## Computed Fermi velocity and density of states near the Fermi level of crystals of two elements

Calculations with VASP at the PBE level supply the Fermi velocity and density of states near the Fermi level of the 8 crystals of two elements assembled in the table. The structures had been optimised beforehand with PBEsol, a different method from that of the present calculations. The mean atomic mass requires no calculation, since it is fixed by the formula of each crystal.

| crystal | structure | mean atomic mass (u) | mean Fermi velocity (×10⁵ m/s) | DOS within 0.2 eV of the Fermi level (states/eV per atom) |
|---|---|---|---|---|
| WMo | Imma | 139.9 | 7.16 | 0.5 |
| Ag2Au | R-3m | 137.6 | 12.89 | 0.3 |
| LaAg2 | P6/mmm | 118.2 | 4.11 | 0.9 |
| GeSn | P-3m1 | 95.7 | 4.38 | 0.2 |
| TiGa | P4/mmm | 58.8 | 4.24 | 0.7 |
| FeCo2 | I4/mmm | 57.9 | 3.73 | 0.8 |
| MoN | I4/mmm | 55.0 | 4.81 | 0.4 |
| NbAl2 | I4/mmm | 49.0 | 4.47 | 0.7 |

- The data suggest that the density of states near the Fermi level is generally lower in crystals whose Fermi velocity is higher.
- A counterexample is provided by WMo, whose Fermi velocity is higher than that of GeSn (7.16 ×10⁵ m/s against 4.38 ×10⁵ m/s) while its density of states near the Fermi level is higher (0.5 states/eV per atom against 0.2 states/eV per atom).
- The highest Fermi velocity in the set belongs to Ag2Au (12.89 ×10⁵ m/s), and the lowest to FeCo2 (3.73 ×10⁵ m/s).